Calculation of c-axis product of resistivity and mean free path, bulk modulus and c-axis Drude plasma energy for crystals of two elements

The table lists the c-axis product of resistivity and mean free path, bulk modulus and c-axis Drude plasma energy of 11 crystals of two elements, as calculated at the PBEsol level with the unnamed code.

| crystal | c-axis product of resistivity and mean free path (×10⁻¹⁶ Ω m²) | bulk modulus (GPa) | c-axis Drude plasma energy (eV) |
|---|---|---|---|
| AgAu (P4/mmm) | 9.8 | 147 | 8.4 |
| AgSn3 (I4/mmm) | 9.4 | 63 | 7.8 |
| NbV3 (P4/mmm) | 3.7 | 187 | 7.6 |
| NiRu5 (P-6m2) | 7.1 | 320 | 6.0 |
| AlMo3 (P4/mmm) | 6.5 | 225 | 5.8 |
| Cu3Pt2 (P-3m1) | 11.2 | 169 | 5.2 |
| NiW (P4/mmm) | 10.8 | 285 | 5.1 |
| BaLi5 (P6/mmm) | 10.4 | 12 | 4.7 |
| NbRu2 (I4/mmm) | 15.1 | 266 | 3.9 |
| VAu (P4/nmm) | 15.3 | 193 | 3.3 |
| V2Al (I4/mmm) | 37.0 | 160 | 2.2 |

Where the c-axis product of resistivity and mean free path is larger, the c-axis Drude plasma energy is mostly lower. Not every pair fits. For AgAu the c-axis product of resistivity and mean free path is 9.8 ×10⁻¹⁶ Ω m² and the c-axis Drude plasma energy is 8.4 eV. For AlMo3 they are 6.5 ×10⁻¹⁶ Ω m² and 5.8 eV. The c-axis Drude plasma energy of AgAu is higher, although its c-axis product of resistivity and mean free path is larger. A further exception is observed for Cu3Pt2 and BaLi5: the c-axis product of resistivity and mean free path of Cu3Pt2 is larger (11.2 ×10⁻¹⁶ Ω m² against 10.4 ×10⁻¹⁶ Ω m²), but its c-axis Drude plasma energy is higher than that of BaLi5 (5.2 eV against 4.7 eV). The mean c-axis product of resistivity and mean free path is 18.7 ×10⁻¹⁶ Ω m² for the 3 crystals that contain vanadium and 10.0 ×10⁻¹⁶ Ω m² for those that do not. The largest c-axis product of resistivity and mean free path in the table is found for V2Al (37.0 ×10⁻¹⁶ Ω m²), and the smallest for NbV3 (3.7 ×10⁻¹⁶ Ω m²).